## Calculated values: lattice parameter a, formation energy, density and maximum zone-centre phonon frequency without LO shift of crystals of space group I-42m that contain tellurium

Below, 9 crystals of space group I-42m that contain tellurium with their lattice parameter a, formation energy, density and maximum zone-centre phonon frequency without LO shift, each value calculated at the PET-OMat-S level in UPET.

```json
[
  {"crystal": "ZnAu2SnTe4", "a (Å)": 6.3881, "formation energy (eV/atom)": -0.1901, "density (g/cm³)": 6.918, "max. phonon at Γ, no LO shift (cm⁻¹)": 162.5},
  {"crystal": "CdAu2GeTe4", "a (Å)": 6.4302, "formation energy (eV/atom)": -0.1509, "density (g/cm³)": 6.912, "max. phonon at Γ, no LO shift (cm⁻¹)": 194.2},
  {"crystal": "Ag3PTe4", "a (Å)": 6.4004, "formation energy (eV/atom)": 0.0006, "density (g/cm³)": 5.734, "max. phonon at Γ, no LO shift (cm⁻¹)": 274.9},
  {"crystal": "Zn2AlAuTe4", "a (Å)": 6.2610, "formation energy (eV/atom)": -0.3893, "density (g/cm³)": 5.946, "max. phonon at Γ, no LO shift (cm⁻¹)": 299.0},
  {"crystal": "LiGa2CuTe4", "a (Å)": 6.1209, "formation energy (eV/atom)": -0.4451, "density (g/cm³)": 5.132, "max. phonon at Γ, no LO shift (cm⁻¹)": 351.7},
  {"crystal": "NaGa2CuTe4", "a (Å)": 6.2503, "formation energy (eV/atom)": -0.3711, "density (g/cm³)": 4.840, "max. phonon at Γ, no LO shift (cm⁻¹)": 205.4},
  {"crystal": "Ga2InCuTe4", "a (Å)": 6.6415, "formation energy (eV/atom)": -0.1713, "density (g/cm³)": 5.188, "max. phonon at Γ, no LO shift (cm⁻¹)": 152.7},
  {"crystal": "Au3PTe4", "a (Å)": 6.2877, "formation energy (eV/atom)": 0.0262, "density (g/cm³)": 7.717, "max. phonon at Γ, no LO shift (cm⁻¹)": 219.5},
  {"crystal": "Ga2TlCuTe4", "a (Å)": 6.4956, "formation energy (eV/atom)": -0.1733, "density (g/cm³)": 5.597, "max. phonon at Γ, no LO shift (cm⁻¹)": 166.5}
]
```

Lattice parameter a and maximum zone-centre phonon frequency without LO shift run against each other here: a larger lattice parameter a mostly comes with a lower maximum zone-centre phonon frequency without LO shift. CdAu2GeTe4 goes against this: its lattice parameter a is larger than that of ZnAu2SnTe4 (6.4302 Å against 6.3881 Å), yet its maximum zone-centre phonon frequency without LO shift is higher (194.2 cm⁻¹ against 162.5 cm⁻¹). The lattice parameter a of Zn2AlAuTe4 (6.2610 Å) is close to that of NaGa2CuTe4 (6.2503 Å). Their maximum zone-centre phonon frequency without LO shift values, 299.0 cm⁻¹ and 205.4 cm⁻¹, are not. The largest lattice parameter a in the table belongs to Ga2InCuTe4 (6.6415 Å), the smallest to LiGa2CuTe4 (6.1209 Å).